Elastic constant C44 and minimum optical phonon frequency across crystals that contain tantalum, as calculated

The table below lists the elastic constant C44 and minimum optical phonon frequency of 9 crystals that contain tantalum, all calculated with SevenNet-l3i5 in SevenNet.

\begin{tabular}{lrrr}
\hline
crystal & structure & C44 (GPa) & min. optical phonon at Γ (cm⁻¹) \\
\hline
Ta3Nb & Fm-3m & 10.8 & 106.7 \\
ScTaFeRu & P4mm & 44.7 & 104.3 \\
Ta2Al3Ni & P6\_3/mmc & 69.1 & 76.8 \\
Ta2CuPt & P4/mmm & 56.9 & 76.1 \\
TaMnAlIr & F-43m & 60.6 & 68.1 \\
Ta4Ru2C3N3 & P-62m & 55.0 & 62.2 \\
Ta3NbIr4 & I4/mmm & 84.4 & 56.5 \\
TaMoN2 & P-3m1 & 57.1 & 39.8 \\
Ta5MoN6 & P-31m & 132.0 & -93.8 \\
\hline
\end{tabular}

Crystals with a higher minimum optical phonon frequency tend to have a lower elastic constant C44. Ta2Al3Ni and Ta4Ru2C3N3 do not fit the pattern. The minimum optical phonon frequency of Ta2Al3Ni, 76.8 cm⁻¹, is higher than that of Ta4Ru2C3N3, 62.2 cm⁻¹, but its elastic constant C44 is higher: 69.1 GPa versus 55.0 GPa. The highest elastic constant C44 in the table belongs to Ta5MoN6, at 132.0 GPa, and the lowest elastic constant C44 to Ta3Nb, at 10.8 GPa. Imaginary phonon frequencies appear in the table as negative numbers. Any such entry means the structure, as shown, is not stable.